All values in this table were calculated with LDA, using SIESTA 5.4.2. It covers the energy above the bulk and layer spacing of 8 sheets that contain molybdenum.

| crystal | energy above the bulk (J/m²) | layer spacing (Å) |
|---|---|---|
| MoTe4Br | 0.259 | 6.41 |
| Mo2SeS3 | 0.283 | 6.30 |
| MoSeS | 0.316 | 6.17 |
| Mo2Se3S | 0.331 | 6.28 |
| NbMoS4 | 0.358 | 5.88 |
| VMoS4 | 0.370 | 5.81 |
| TaMoS4 | 0.384 | 5.88 |
| TaMoSe4 | 0.424 | 6.18 |

As a rule, where the layer spacing was larger, the energy above the bulk was lower. Against the tendency, TaMoSe4 shows a larger layer spacing than NbMoS4 (6.18 Å vs. 5.88 Å), while its energy above the bulk is higher (0.424 J/m² vs. 0.358 J/m²). The energy above the bulk was highest for TaMoSe4 (0.424 J/m²) and lowest for MoTe4Br (0.259 J/m²).